### Calculated density of states near the Fermi level and defect formation energy of point defects in crystals that contain gallium

For 12 point defects in crystals that contain gallium, the table gives the density of states near the Fermi level and defect formation energy as we calculate them with PBEsol, using GPAW.

| crystal | crystal structure | defect | DOS within 0.4 eV of the Fermi level (states/eV per atom) | defect formation energy (eV) |
|---|---|---|---|---|
| GaIn3Sb2As2 | Pm | In vacancy (site 1 of 3), cell of 31 atoms | 0.23 | 1.636 |
| LaLu2Ga4In5 | Pmm2 | In vacancy (site 2 of 5), cell of 23 atoms | 0.45 | 1.028 |
| Ga4Sb3As | R3m | Ga vacancy (site 3 of 4), cell of 31 atoms | 0.24 | 1.885 |
| Ca2GaSn | Amm2 | Ga vacancy, cell of 27 atoms | 0.44 | 1.380 |
| Al2GaAs3 | C2/m | As-on-Al antisite, cell of 30 atoms | 0.42 | 0.700 |
| Li3Ga2 | R-3m | Li-on-Ga antisite, cell of 35 atoms | 0.21 | 1.278 |
| Ti6Ga16Ni7 | Fm-3m | Ni interstitial, cell of 30 atoms | 0.46 | −0.868 |
| GaInSe2 | P4/mmm | Se vacancy (next to 2 Ga and 4 In), cell of 31 atoms | 0.33 | 1.254 |
| Ti2Ga2PtRh | P-6m2 | Ga-on-Ti antisite, cell of 36 atoms | 0.61 | 1.305 |
| Be4GaRe | F-43m | H interstitial, cell of 25 atoms | 0.45 | 0.350 |
| AlGaRu2 | P4/mmm | Al vacancy, cell of 31 atoms | 0.88 | 4.370 |
| Hf2GaSb3 | P-4m2 | Sb vacancy (8-fold site), cell of 23 atoms | 0.44 | 2.411 |

Of all entries, the Al vacancy in AlGaRu2 shows the highest defect formation energy (4.370 eV) and the Ni interstitial in Ti6Ga16Ni7 the lowest defect formation energy (−0.868 eV). We find no clear link between defect formation energy and density of states near the Fermi level here. The report treats neutral defects and gives their energies for atom exchange with the pure elements.